# Table of maximum atomic spin moment and work function for films with (001) faces

The maximum atomic spin moment and work function shown here for 6 films with (001) faces come from LDA calculations run in SIESTA. Structures used here come from an earlier relaxation with PBE.

| crystal | crystal structure | film | max. spin moment of an atom (μB) | work function (eV) |
|---|---|---|---|---|
| Fe(001) | bcc | 14.2 Å | 3.1 | 3.80 |
| MnB(001) | Pnma | 8.2 Å | 2.4 | 4.90 |
| Co3Ir2(001) | Immm | 19.4 Å | 1.6 | 4.90 |
| Ni(001) | fcc | 15.8 Å | 0.7 | 4.98 |
| MnP(001) | Pnma | 8.8 Å | 2.2 | 5.03 |
| Ni3Pt(001) | C2/c | 5.5 Å | 0.8 | 5.24 |

Of all entries, Ni3Pt(001) has the largest work function, at 5.24 eV, and Fe(001) the smallest, at 3.80 eV. The table shows a tendency for a larger work function to go along with a smaller maximum atomic spin moment. Not every pair follows this. For MnP(001), the work function is larger than for Co3Ir2(001) (5.03 eV against 4.90 eV), but the maximum atomic spin moment is larger (2.2 μB against 1.6 μB). Ni(001) and MnP(001) have nearly the same work function (4.98 eV and 5.03 eV) but clearly different maximum atomic spin moment, 0.7 μB against 2.2 μB.